For 12 crystals that contain antimony, the table gives the volume per atom and density, as calculated with TPSS in VASP 6.6.1. The column of mean atomic mass is derived from the formula alone.

| crystal | structure | volume per atom (Å³) | density (g/cm³) | mean atomic mass (u) |
|---|---|---|---|---|
| KSbS2 | R-3m | 26.51 | 3.5 | 56.24 |
| Mg6Sb3As | R-3m | 27.92 | 3.5 | 58.60 |
| AlInSbN | P-4m2 | 20.67 | 5.6 | 69.39 |
| AlSb | Pa-3 | 27.03 | 4.6 | 74.37 |
| Al2InSb2As | P3m1 | 29.42 | 4.6 | 81.20 |
| AlInSbAs | Pmm2 | 29.24 | 4.8 | 84.62 |
| GaInSbAs | Pmm2 | 29.31 | 5.4 | 95.31 |
| GaInSb2 | R3m | 32.64 | 5.4 | 107.02 |
| In7Sb | P-6m2 | 26.63 | 7.2 | 115.69 |
| InSb | wurtzite | 35.96 | 5.5 | 118.29 |
| InSb | zinc blende | 35.97 | 5.5 | 118.29 |
| BiSb | rock salt | 32.20 | 8.5 | 165.37 |

The density of AlInSbN, 5.6 g/cm³, is close to that of InSb (wurtzite), 5.5 g/cm³. Their mean atomic masses, 69.39 u and 118.29 u, are not. In most cases, the crystal with the higher density also has the higher mean atomic mass. This does not hold for AlInSbN and GaInSbAs. The density of AlInSbN, 5.6 g/cm³, exceeds the 5.4 g/cm³ of GaInSbAs, but the mean atomic mass of AlInSbN is lower: 69.39 u against 95.31 u. Volume per atom: 29.31 Å³ for GaInSbAs, 20.67 Å³ for AlInSbN. Since density equals mean atomic mass over volume per atom, the larger volume of GaInSbAs makes it less dense than AlInSbN despite its heavier atoms.